Calculations with r2SCAN in VASP give the maximum atomic spin moments of the 8 crystals that contain rhenium shown in the table. The mean atomic mass follows from the formula alone and is not computed.

| crystal | max. spin moment of an atom (μB) | mean atomic mass (u) |
|---|---|---|
| Ba2ZnReO6 (Fm-3m) | 0.80 | 62.22 |
| MnGa2Pt4Re (R-3m) | 3.98 | 145.11 |
| K2ReBr6 (Fm-3m) | 2.52 | 82.65 |
| K2ReI6 (Fm-3m) | 2.52 | 113.98 |
| AlFeRe2 (Pmmm) | 2.31 | 113.81 |
| Co2ReGe (Heusler) | 1.78 | 94.18 |
| Cs2ReCl6 (Fm-3m) | 2.48 | 73.86 |
| Sr2MgReO6 (I4/m) | 0.81 | 48.17 |

In general, the higher the mean atomic mass, the larger the maximum atomic spin moment, although the trend is not strict. The trend does not hold for every pair. AlFeRe2 has the higher mean atomic mass (113.81 u against 82.65 u), yet its maximum atomic spin moment is smaller than that of K2ReBr6 (2.31 μB against 2.52 μB). Likewise, Co2ReGe has a higher mean atomic mass than Cs2ReCl6, 94.18 u against 73.86 u, while the maximum atomic spin moment of Co2ReGe is smaller than that of Cs2ReCl6, 1.78 μB against 2.48 μB. Reading down the maximum atomic spin moment column, the largest value is that of MnGa2Pt4Re, 3.98 μB, and the smallest value is that of Ba2ZnReO6, 0.80 μB. Calculations of this type do not establish that all of these crystals can be made, and some have never been more than a model.